Table of defect formation energy and maximum shift of a host atom for hydrogen interstitials in crystals that contain nitrogen

This report covers 12 hydrogen interstitials in crystals that contain nitrogen. Their defect formation energy and maximum shift of a host atom were obtained from PBEsol calculations carried out with Quantum ESPRESSO.

| crystal | crystal structure | defect | defect formation energy (eV) | max. shift of a host atom (Å) |
|---|---|---|---|---|
| ZnSnN2 | R3m | H interstitial, cell of 29 atoms | -0.312 | 0.649 |
| GaIn2N3 | P3m1 | H interstitial, cell of 37 atoms | 0.633 | 0.547 |
| ScAl2N3 | Immm | H interstitial, cell of 31 atoms | 2.276 | 0.293 |
| GaAlN2 | P-4m2 | H interstitial, cell of 33 atoms | 3.022 | 0.279 |
| YSc2N3 | P-3m1 | H interstitial, cell of 25 atoms | 0.471 | 0.100 |
| Si3N4 | I-43d | H interstitial, cell of 29 atoms | 2.948 | 0.091 |
| WN | NiAs type | H interstitial, cell of 37 atoms | 1.845 | 0.085 |
| ZrNbW2N4 | Pmm2 | H interstitial, cell of 33 atoms | 1.432 | 0.075 |
| ZrNb3C2N2 | P3m1 | H interstitial, cell of 33 atoms | 0.794 | 0.048 |
| NbVCN | P3m1 | H interstitial, −1.5% biaxial strain in the (0001) plane, cell of 37 atoms | 1.104 | 0.048 |
| ZrHfCN | P3m1 | H interstitial, cell of 37 atoms | 0.435 | 0.046 |
| ZrTaNb2N4 | P-6m2 | H interstitial, cell of 33 atoms | 0.684 | 0.029 |

Knowing the maximum shift of a host atom of a crystal in this table tells you little about its defect formation energy. The highest defect formation energy belongs to the H interstitial in GaAlN2 (3.022 eV), the lowest defect formation energy to the H interstitial in ZnSnN2 (-0.312 eV). All defects here carry no charge. Their energies are given for atoms exchanged with the pure elements.